# Results for tin vacancies in crystals that contain tin: maximum shift of a host atom and outward shift of the neighbours

Below are 12 tin vacancies in crystals that contain tin with their maximum shift of a host atom and outward shift of the neighbours, each calculated with PBEsol using GPAW.

| crystal | crystal structure | defect | max. shift of a host atom (Å) | mean outward shift of neighbours (Å) |
|---|---|---|---|---|
| SnPb2Se3 | P-3m1 | Sn vacancy, cell of 23 atoms | 0.112 | -0.005 |
| GeSn3O8 | Cmmm | Sn vacancy (site 2 of 2), cell of 23 atoms | 0.151 | 0.097 |
| Si4SnC5 | R3m | Sn vacancy, cell of 39 atoms | 0.161 | -0.032 |
| Ge2SnTe2Se | P3m1 | Sn vacancy, cell of 23 atoms | 0.268 | 0.073 |
| SnPbO3 | cubic perovskite | Sn vacancy, cell of 39 atoms | 0.440 | 0.033 |
| SiGe5Sn2 | P3m1 | Sn vacancy (next to 4 Ge), cell of 31 atoms | 0.600 | -0.530 |
| Si6GeSn | Pm | Sn vacancy, cell of 31 atoms | 0.601 | -0.449 |
| Si2Ge3Sn | Imm2 | Sn vacancy, cell of 29 atoms | 0.622 | -0.394 |
| Ge3Sn | P3m1 | Sn vacancy (next to 1 Ge and 3 Sn), cell of 35 atoms | 0.622 | -0.569 |
| Si3Ge4Sn | Amm2 | Sn vacancy, cell of 31 atoms | 0.655 | -0.453 |
| SiGe7Sn4 | P3m1 | Sn vacancy (site 3 of 4), cell of 35 atoms | 0.662 | -0.622 |
| Si5Sn | P3m1 | Sn vacancy, cell of 23 atoms | 0.746 | -0.623 |

Crystals with a larger maximum shift of a host atom mostly have a smaller outward shift of the neighbours, though the trend is not strict. One exception is the Sn vacancy in Si2Ge3Sn, with a maximum shift of a host atom of 0.622 Å and an outward shift of the neighbours of -0.394 Å, compared with the Sn vacancy in SiGe5Sn2, with a maximum shift of a host atom of 0.600 Å and an outward shift of the neighbours of -0.530 Å. Its maximum shift of a host atom is larger, but its outward shift of the neighbours is larger. A second exception is the Sn vacancy in Ge2SnTe2Se against the Sn vacancy in SnPb2Se3: the Sn vacancy in Ge2SnTe2Se has the larger maximum shift of a host atom (0.268 Å against 0.112 Å), yet its outward shift of the neighbours of 0.073 Å is larger than the -0.005 Å of the Sn vacancy in SnPb2Se3. Averaged over the 7 crystals that contain silicon, the maximum shift of a host atom is 0.578 Å. For the rest of the table it is 0.319 Å. Of all the crystals listed, the Sn vacancy in Si5Sn has the largest maximum shift of a host atom (0.746 Å) and the Sn vacancy in SnPb2Se3 the smallest (0.112 Å).